Crystals of space group Cmmm that contain tin: formation energy and volume per atom

Using the unnamed code at the PBEsol level, we obtained the formation energy and volume per atom of 18 crystals of space group Cmmm that contain tin, as listed below. Mean atomic masses were taken from the formulas and are not results of the calculations.

```
crystal       mean atomic mass (u)  formation energy (eV/atom)  volume per atom (Å³)
La3Sn7                      124.77                       -0.71                  27.4
Hg2SnPb                     181.77                        0.00                  26.0
CaSnS2                       55.73                       -1.35                  23.1
Sr2Ca4GeSnO2                 55.89                       -1.60                  22.7
Au3SnSb2                    158.86                        0.00                  22.1
Mg2SnPbS4                    62.84                       -0.87                  21.6
Hg3SnS4                     106.09                       -0.22                  20.8
CoIr2Sn3                    133.25                       -0.18                  18.6
Co2IrSn3                    111.04                       -0.18                  17.5
Li7Sn2                       31.78                       -0.40                  17.2
ZnSn3O4                      60.69                       -0.92                  14.1
Ba2CaSn3O9                   54.32                       -2.25                  13.7
Ba3Ti2SnO9                   51.36                       -2.92                  13.0
ZrSnO4                       45.66                       -2.59                  12.5
HfSnO4                       60.20                       -2.62                  12.4
GeSn3O8                      46.40                       -1.71                  11.5
TiSnO4                       38.43                       -2.41                  11.3
SiGeSn2O8                    38.84                       -1.91                  10.3
```

La3Sn7 shows the largest volume per atom in the set, 27.4 Å³, and SiGeSn2O8 the smallest, 10.3 Å³. Across the table, volume per atom and mean atomic mass broadly rise together. Exceptions do occur. CaSnS2 has a larger volume per atom than Co2IrSn3 (23.1 Å³ against 17.5 Å³), yet its mean atomic mass is lower (55.73 u against 111.04 u). For Co2IrSn3 and Li7Sn2, the volume per atom is nearly identical (17.5 Å³, 17.2 Å³), while the mean atomic mass differs clearly (111.04 u, 31.78 u).